# Crystals of three elements: calculated minimum direct gaps

I ran HSE06 calculations in VASP for 7 crystals of three elements, and the table gives the minimum direct gaps that came out of them. The crystal structures used here had already been relaxed with PBE. The mean atomic mass is not a result of the calculations. It follows from the formula.

| crystal | structure | mean atomic mass (u) | minimum direct gap (eV) |
|---|---|---|---|
| GaIn2P3 | I-4m2 | 65.4 | 1.5 |
| In5As3P2 | R3m | 86.1 | 0.5 |
| Y3InN4 | C2/m | 54.7 | 2.4 |
| SrTiO3 | P4mm | 36.7 | 3.8 |
| AlGaO3 | R3m | 28.9 | 4.5 |
| AlGa3O6 | R3 | 33.2 | 4.9 |
| TiSnO3 | R-3 | 42.9 | 2.9 |

On the whole, the minimum direct gap is smaller where the mean atomic mass is higher, though not in every case. The tendency does not hold for AlGa3O6 and AlGaO3. The mean atomic mass of AlGa3O6 is 33.2 u and that of AlGaO3 is 28.9 u, but the minimum direct gap of AlGa3O6, 4.9 eV, is larger than the 4.5 eV of AlGaO3. Of all the crystals here, AlGa3O6 has the largest minimum direct gap (4.9 eV), while In5As3P2 has the smallest (0.5 eV).